The table lists the Debye temperature and shear modulus of 7 crystals that contain tantalum, calculated with PET-OMAD-S in UPET.

\begin{tabular}{lrr}
\hline
crystal & elastic Debye temperature (K) & shear modulus (GPa) \\
\hline
TaNbC2 (C2) & 533.86 & 143.8 \\
Ta2Nb3WC6 (C2/m) & 515.37 & 134.4 \\
Ti3Ta3Si4 (Amm2) & 477.74 & 112.6 \\
TaNbP2 (C2) & 444.01 & 100.3 \\
Ta3Al5 (P4/mmm) & 382.47 & 74.3 \\
Ta4V6SiGe (P-3m1) & 366.63 & 77.7 \\
Ti2TaVMo2 (Pmma) & 319.04 & 51.7 \\
\hline
\end{tabular}

On the whole, the shear modulus increases with the Debye temperature, though the trend admits exceptions. Take Ta3Al5 and Ta4V6SiGe. The Debye temperature of Ta3Al5 is higher, 382.47 K against 366.63 K, but its shear modulus, 74.3 GPa, is lower than that of Ta4V6SiGe, 77.7 GPa.